Elemental crystals and their volume per atom and density

Listed below are 10 elemental crystals together with their volume per atom and density. These values were obtained from calculations with PBEsol+D4 performed in VASP 6.6.1.

\begin{tabular}{lrrr}
\hline
crystal & structure & volume per atom (Å³) & density (g/cm³) \\
\hline
La & hcp & 33.6 & 6.9 \\
Bi & R-3m & 33.3 & 10.4 \\
Bi & P2/m & 32.4 & 10.7 \\
Sn & I4/mmm & 25.9 & 7.6 \\
Ge & P4\_32\_12 & 20.0 & 6.0 \\
P & Cmce & 16.3 & 3.2 \\
Ti & P6/mmm & 16.3 & 4.9 \\
Ag & fcc & 16.2 & 11.1 \\
Pd & fcc & 14.3 & 12.3 \\
V & bcc & 12.8 & 6.6 \\
\hline
\end{tabular}

The density ranged from 3.2 g/cm³ for P to 12.3 g/cm³ for Pd. The density did not follow the volume per atom in any recognizable way among these crystals. In these calculations density followed from two quantities, the mean atomic mass and the volume per atom. Dividing the first, in u, by the second, in Å³, and multiplying by 1.6605 yielded g/cm³. The volume per atom was almost equal for Ti (16.3 Å³) and Ag (16.2 Å³), whereas the density was 4.9 g/cm³ for the former and 11.1 g/cm³ for the latter.